Computed elastic constant C44, elastic constant C11 and band gap for crystals that contain arsenic

This table holds elastic constant C44, elastic constant C11 and band gap for 16 crystals that contain arsenic. The calculations used PBEsol as implemented in GPAW 26.7.0.

```
crystal	C44 (GPa)	C11 (GPa)	band gap (eV)
BAs (zinc blende)	149	277.85	1.09
B4SbAs3 (P-43m)	133	247.28	0.91
WSiAs (P4/nmm)	99	241.50	0.00
WAs (I4_1md)	81	333.12	0.00
Ca3AsN (Pm-3m)	50	151.52	0.66
Li6BiAs (P4/mmm)	49	88.96	0.52
Ga2InAs3 (I-4m2)	44	115.62	0.00
Al2InAs2N (I-4m2)	40	149.54	0.00
Al6AsP5 (P3m1)	39	152.46	1.16
In3As2N (I-4m2)	35	120.51	0.00
AlIn2AsN2 (I-4m2)	26	167.10	0.00
GaInAs2 (P3m1)	26	104.94	0.00
InAsS4 (I-4)	17	30.08	1.62
K2Ca2SbAs (P4mm)	7	43.45	1.49
Na3AsS4 (P-42_1c)	4	48.58	1.36
CsNa2As (Heusler)	2	42.30	0.58
```

The highest elastic constant C11 is found for WAs (333.12 GPa), the lowest elastic constant C11 for InAsS4 (30.08 GPa). Where the elastic constant C11 is higher, the elastic constant C44 is usually higher too. The trend fails for AlIn2AsN2 and Li6BiAs. AlIn2AsN2 has the higher elastic constant C11 of the two, 167.10 GPa against 88.96 GPa. Still, its elastic constant C44 is lower, at 26 GPa against 49 GPa.